The table lists transverse speed of sound and density for 11 crystals of three elements, all calculated with PBEsol in the unnamed plane-wave code.

\begin{tabular}{lrrr}
\hline
crystal & structure & transverse speed of sound (km/s) & density (g/cm³) \\
\hline
Sc2BiF9 & Cmmm & 3.0 & 3.5 \\
Sc5GaN6 & P-6m2 & 4.1 & 4.1 \\
Ti4Al5Ag & P4/mmm & 3.7 & 4.6 \\
KInSe2 & R-3m & 2.1 & 4.8 \\
YAlN2 & C2/m & 4.4 & 4.9 \\
ZrTiO2 & P321 & 4.5 & 6.2 \\
ScTaO4 & Pnc2 & 3.3 & 7.0 \\
TiNbN2 & P4/nmm & 5.0 & 7.0 \\
ZnBi2O6 & Pmn2\_1 & 2.3 & 8.0 \\
AlNi4Ge3 & Im-3m & 2.0 & 8.1 \\
TiW2B6 & R-3m & 4.2 & 10.3 \\
\hline
\end{tabular}

- The transverse speed of sound and the density did not follow each other in any clear way here.
- The density ranged from 3.5 g/cm³ for Sc2BiF9 to 10.3 g/cm³ for TiW2B6.
- Crystals that contain scandium, 3 in all, averaged 4.9 g/cm³ in density, against 6.7 g/cm³ for the remaining ones.